### Calculated maximum zone-centre phonon frequency without LO shift, Young's modulus, lattice parameter a and density of crystals of space group P4mm that contain platinum

The table below holds the maximum zone-centre phonon frequency without LO shift, Young's modulus, lattice parameter a and density for 11 crystals of space group P4mm that contain platinum. All values are computed with EAM in LAMMPS.

```json
[
  {"crystal": "Fe6Co6NiPt", "max. phonon at Γ, no LO shift (cm⁻¹)": 290.9, "Young's modulus (GPa)": 181.3, "a (Å)": 2.84, "density (g/cm³)": 9.76},
  {"crystal": "CoNi4Pd2Pt", "max. phonon at Γ, no LO shift (cm⁻¹)": 281.6, "Young's modulus (GPa)": 163.7, "a (Å)": 3.69, "density (g/cm³)": 11.82},
  {"crystal": "Fe5Co6CuPt2", "max. phonon at Γ, no LO shift (cm⁻¹)": 294.1, "Young's modulus (GPa)": 189.4, "a (Å)": 2.85, "density (g/cm³)": 11.17},
  {"crystal": "FeNi4Pd2Pt", "max. phonon at Γ, no LO shift (cm⁻¹)": 282.6, "Young's modulus (GPa)": 153.8, "a (Å)": 3.72, "density (g/cm³)": 11.75},
  {"crystal": "Fe2Co3Cu2Pt7", "max. phonon at Γ, no LO shift (cm⁻¹)": 243.7, "Young's modulus (GPa)": 164.4, "a (Å)": 2.66, "density (g/cm³)": 16.44},
  {"crystal": "Co2Cu4PdPt", "max. phonon at Γ, no LO shift (cm⁻¹)": 270.5, "Young's modulus (GPa)": 126.8, "a (Å)": 2.63, "density (g/cm³)": 11.30},
  {"crystal": "Co2PdPt", "max. phonon at Γ, no LO shift (cm⁻¹)": 253.9, "Young's modulus (GPa)": 178.1, "a (Å)": 2.67, "density (g/cm³)": 13.39},
  {"crystal": "Co3Pd3Pt2", "max. phonon at Γ, no LO shift (cm⁻¹)": 257.2, "Young's modulus (GPa)": 175.8, "a (Å)": 3.80, "density (g/cm³)": 13.79},
  {"crystal": "CoNi2Pt", "max. phonon at Γ, no LO shift (cm⁻¹)": 295.1, "Young's modulus (GPa)": 164.1, "a (Å)": 2.59, "density (g/cm³)": 13.13},
  {"crystal": "FeNi3Pt4", "max. phonon at Γ, no LO shift (cm⁻¹)": 260.6, "Young's modulus (GPa)": 160.8, "a (Å)": 3.78, "density (g/cm³)": 16.57},
  {"crystal": "Fe3Ni3Pt2", "max. phonon at Γ, no LO shift (cm⁻¹)": 279.9, "Young's modulus (GPa)": 134.6, "a (Å)": 3.62, "density (g/cm³)": 13.08}
]
```

The density is highest for FeNi3Pt4, at 16.57 g/cm³, and lowest for Fe6Co6NiPt, at 9.76 g/cm³. I see a tendency for crystals with a higher density to have a lower maximum zone-centre phonon frequency without LO shift, with some exceptions. CoNi2Pt has a higher density than Co2Cu4PdPt (13.13 g/cm³ against 11.30 g/cm³), yet its maximum zone-centre phonon frequency without LO shift is higher (295.1 cm⁻¹ against 270.5 cm⁻¹).